## Notes on band gap, electron affinity and ionisation energy of films that contain nitrogen

I used VASP with rev-vdW-DF2 to calculate the band gap, electron affinity and ionisation energy of the 8 films that contain nitrogen in this table. I did not relax the structures with the method used for these numbers. They were relaxed with PBE first.

\begin{tabular}{lrrrrr}
\hline
crystal & crystal structure & film & band gap (eV) & electron affinity (eV) & ionisation energy (eV) \\
\hline
ScAlN2(110) & P4/mmm & 8.7 Å & 1.4 & 2.5 & 3.9 \\
Sc2AlN3(110) & I4/mmm & 8.8 Å & 0.8 & 3.1 & 3.9 \\
CaHfPN(11-20) & R3m & 7.0 Å & 0.9 & 3.2 & 4.1 \\
LuN(001) & rock salt & 11.9 Å & 0.2 & 3.4 & 3.6 \\
Sc2InN3(001) & Immm & 19.4 Å & 0.5 & 3.6 & 4.0 \\
ZnSiN2(11-20) & R-3m & 8.5 Å & 1.2 & 4.4 & 5.6 \\
InN(10-10) & wurtzite & 9.3 Å & 0.3 & 5.1 & 5.4 \\
Ge3N4(0001) & P6\_3/m & 7.8 Å & 0.6 & 5.6 & 6.2 \\
\hline
\end{tabular}

The electron affinity ranges from 2.5 eV for ScAlN2(110) to 5.6 eV for Ge3N4(0001). As a rule in this table, a larger electron affinity goes together with a higher ionisation energy. LuN(001) and ScAlN2(110) go against this. LuN(001) has the larger electron affinity of the two, 3.4 eV compared with 2.5 eV, but its ionisation energy, 3.6 eV, is lower than the 3.9 eV of ScAlN2(110). The 3 crystals that contain scandium have a mean electron affinity of 3.1 eV, the others one of 4.3 eV.